For 18 crystals that contain tellurium, formation energy, mean nearest-neighbour distance and density were computed at the PBE+D3 level using SIESTA 5.4.2 and are summarized in the table.

| crystal | structure | formation energy (eV/atom) | mean nearest-neighbour distance (Å) | density (g/cm³) |
|---|---|---|---|---|
| MgZn4Te5 | R3m | -0.404 | 2.680 | 5.091 |
| BiSbTe2Se | P2/m | -0.267 | 3.041 | 6.965 |
| Hg4Te3Se | P-43m | -0.188 | 2.755 | 7.766 |
| Mg8TeSeS6 | Pm | -1.405 | 2.488 | 2.511 |
| GaInTe2 | P-6m2 | -0.353 | 2.713 | 5.350 |
| InBi2SbTe6 | Pm | -0.240 | 3.063 | 6.987 |
| MgZn2PbTe4 | P-4m2 | -0.366 | 2.739 | 5.362 |
| BiSb3Te3Se3 | Cm | -0.230 | 2.932 | 6.368 |
| MgZnTe2 | P3m1 | -0.556 | 2.707 | 4.544 |
| BiSbTe3 | C2/m | -0.197 | 3.081 | 6.931 |
| AlGaAg2Te4 | I-4 | -0.262 | 2.682 | 5.520 |
| MgZnCd2Te4 | P222_1 | -0.458 | 2.743 | 5.170 |
| InTe | R3m | -0.362 | 2.843 | 5.450 |
| MgCdHgTe3 | C222 | -0.435 | 2.797 | 5.868 |
| Mg4TeS3 | Pm | -1.343 | 2.502 | 2.640 |
| ZnCdTe2 | P3m1 | -0.308 | 2.722 | 5.607 |
| Cd2HgTe3 | P3m1 | -0.287 | 2.846 | 6.283 |
| In2TeSe | R3m | -0.448 | 2.778 | 5.421 |

A higher formation energy is mostly accompanied by a higher density. Compared with MgCdHgTe3, GaInTe2 has a higher formation energy (-0.353 eV/atom against -0.435 eV/atom), while its density is lower (5.350 g/cm³ against 5.868 g/cm³). Hg4Te3Se has the highest density in the table (7.766 g/cm³), and Mg8TeSeS6 has the lowest density (2.511 g/cm³). For the subset of 7 crystals that contain magnesium, the mean density is 4.455 g/cm³. For the remaining crystals it is 6.241 g/cm³.